### Calculated maximum shift of a host atom, outward shift of the neighbours and maximum atomic spin moment for point defects in crystals that contain gallium

The table lists the maximum shift of a host atom, outward shift of the neighbours and maximum atomic spin moment of 12 point defects in crystals that contain gallium, calculated with r2SCAN in VASP.

```
crystal       crystal structure                                                defect  max. shift of a host atom (Å)  mean outward shift of neighbours (Å)  max. spin moment of an atom (μB)
Al5GaSb2P4                   Cm             P vacancy (site 2 of 4), cell of 23 atoms                           0.60                                 0.003                               0.1
Al3Ga2In2Sb7                R3m            In vacancy (site 1 of 2), cell of 41 atoms                           0.50                                -0.412                               0.2
AlGaIn2As4                  R3m  As vacancy (next to 1 Ga and 3 In), cell of 31 atoms                           0.37                                -0.167                               0.1
AlGa2InO6                    R3                          Al vacancy, cell of 39 atoms                           0.30                                 0.210                               0.5
Al2GaInN4                 P-42m                          Ga vacancy, cell of 31 atoms                           0.28                                 0.266                               0.5
ZnGa2O4                  spinel                          Ga vacancy, cell of 27 atoms                           0.20                                 0.180                               0.4
Mg2Al3GaO8                   Cm            Mg vacancy (site 2 of 2), cell of 27 atoms                           0.19                                 0.150                               0.5
ScAl3Ga4N8                   Pm             N vacancy (site 1 of 8), cell of 31 atoms                           0.13                                -0.108                               0.1
GaAlN2                       Cm             N vacancy (site 3 of 6), cell of 35 atoms                           0.12                                -0.039                               0.2
Zn2AlGa3O8                 R-3m                          Zn vacancy, cell of 27 atoms                           0.12                                 0.095                               0.5
Al5GaN6                    P31m             N vacancy (site 1 of 3), cell of 35 atoms                           0.08                                -0.040                               0.2
LiGaSiO4                   C2/m                          Li vacancy, cell of 27 atoms                           0.08                                 0.055                               0.2
```

Crystals with larger maximum atomic spin moments mostly have larger outward shifts of the neighbours as well. Compare the In vacancy in Al3Ga2In2Sb7 and the P vacancy in Al5GaSb2P4. With 0.2 μB, the maximum atomic spin moment of the In vacancy in Al3Ga2In2Sb7 is larger than the 0.1 μB of the P vacancy in Al5GaSb2P4, yet its outward shift of the neighbours, -0.412 Å, is smaller than 0.003 Å. Averaged over the 5 crystals that contain oxygen, the outward shift of the neighbours is 0.138 Å. For the remaining crystals it is -0.071 Å. No crystal in the table exceeds the outward shift of the neighbours of the Ga vacancy in Al2GaInN4, 0.266 Å, and none falls below that of the In vacancy in Al3Ga2In2Sb7, -0.412 Å.